### Crystals that contain oxygen: band gap, maximum zone-centre phonon frequency without LO shift and minimum optical phonon frequency

Here we list 7 crystals that contain oxygen together with their band gap, maximum zone-centre phonon frequency without LO shift and minimum optical phonon frequency. The values are results of BLYP calculations that we run in SIESTA.

| crystal | band gap (eV) | max. phonon at Γ, no LO shift (cm⁻¹) | min. optical phonon at Γ (cm⁻¹) |
|---|---|---|---|
| HfO2 (P4_2/nmc) | 4.557 | 645 | -47 |
| ZrO2 (P4_2/nmc) | 3.872 | 611 | 56 |
| Nb2O5 (C2/m) | 2.039 | 790 | 118 |
| WO3 (ReO3 type) | 0.455 | 563 | -284 |
| SnO2 (P4_2/nmc) | 0.183 | 643 | 98 |
| Ca2TaBiO6 (P4/mmm) | 0.000 | 765 | -255 |
| Ba3MgO (Pm-3m) | 0.000 | 138 | 55 |

The maximum zone-centre phonon frequency without LO shift does not follow the band gap in any clear way here.

The table reports imaginary phonon frequencies with a minus sign, so a negative entry tells us that this form of the structure is not stable.